## Table of volume per atom and density for crystals that contain boron

Here are 13 crystals that contain boron. The columns show volume per atom and density. These are calculated values. The method is HSE06, and the program is VASP 6.6.1. The mean atomic mass is known from the formula alone. The calculations do not produce it.

<table>
<tr><th>crystal</th><th>structure</th><th>volume per atom (Å³)</th><th>mean atomic mass (u)</th><th>density (g/cm³)</th></tr>
<tr><td>ZrB2</td><td>P6/mmm</td><td>10.2</td><td>37.6</td><td>6.15</td></tr>
<tr><td>BAs</td><td>CsCl type</td><td>11.9</td><td>42.9</td><td>5.98</td></tr>
<tr><td>GaB</td><td>P4/mmm</td><td>11.5</td><td>40.3</td><td>5.79</td></tr>
<tr><td>ZrB</td><td>rock salt</td><td>14.6</td><td>51.0</td><td>5.79</td></tr>
<tr><td>Ga3BAs4</td><td>Amm2</td><td>20.4</td><td>65.0</td><td>5.29</td></tr>
<tr><td>Ga2BAs3</td><td>P3m1</td><td>19.7</td><td>62.5</td><td>5.26</td></tr>
<tr><td>BAs</td><td>zinc blende</td><td>13.6</td><td>42.9</td><td>5.25</td></tr>
<tr><td>BN</td><td>rock salt</td><td>5.2</td><td>12.4</td><td>3.95</td></tr>
<tr><td>BN</td><td>zinc blende</td><td>5.8</td><td>12.4</td><td>3.54</td></tr>
<tr><td>BP</td><td>zinc blende</td><td>11.5</td><td>20.9</td><td>3.01</td></tr>
<tr><td>CaB6</td><td>Pm-3m</td><td>10.1</td><td>15.0</td><td>2.46</td></tr>
<tr><td>MgB</td><td>CsCl type</td><td>12.0</td><td>17.6</td><td>2.43</td></tr>
<tr><td>BN</td><td>P6_3/mmc</td><td>9.6</td><td>12.4</td><td>2.15</td></tr>
</table>

A higher mean atomic mass mostly goes with a larger volume per atom. The link is not strict. Not every pair fits. GaB has the higher mean atomic mass, 40.3 u compared with 17.6 u for MgB. Its volume per atom, 11.5 Å³, is smaller than the 12.0 Å³ of MgB.